Computed maximum zone-centre phonon frequency without LO shift, shear modulus and volume per atom of crystals that contain silver

This table holds calculated values, not measured ones: the maximum zone-centre phonon frequency without LO shift, shear modulus and volume per atom of 9 crystals that contain silver, obtained with MACE-MPA-0 in MACE 0.3.16.

```
crystal,structure,"max. phonon at Γ, no LO shift (cm⁻¹)",shear modulus (GPa),volume per atom (Å³)
AgSn3,P-6m2,108.4,3.51,25.271
CoCu2Ag3Sn6,P-3m1,207.7,15.97,21.149
Ag8SbAs3,Amm2,146.0,11.58,19.928
Zn2AgAu,Heusler,134.9,18.63,16.067
CoAg,P4/nmm,216.0,39.75,14.677
Co3Ag2Ru,P3m1,242.9,58.44,13.814
Co2AgMo,P4/mmm,226.6,70.55,13.501
CoCu2Ag,C2/m,219.0,46.17,13.366
Co5Cu2Ag,Pm,260.2,58.21,12.123
```

The largest volume per atom in the table belongs to AgSn3, at 25.271 Å³, and the smallest to Co5Cu2Ag, at 12.123 Å³. On the whole, the maximum zone-centre phonon frequency without LO shift is lower where the volume per atom is larger, though not in every case. CoCu2Ag3Sn6 and Zn2AgAu go against this: with 21.149 Å³ against 16.067 Å³, CoCu2Ag3Sn6 has the larger volume per atom, while its maximum zone-centre phonon frequency without LO shift (207.7 cm⁻¹) is higher than that of Zn2AgAu (134.9 cm⁻¹). A further exception is Co3Ag2Ru. Its volume per atom is larger than that of CoCu2Ag (13.814 Å³ against 13.366 Å³), yet its maximum zone-centre phonon frequency without LO shift is higher (242.9 cm⁻¹ against 219.0 cm⁻¹). The 6 crystals that contain cobalt have a mean volume per atom of 14.772 Å³, the others one of 20.422 Å³.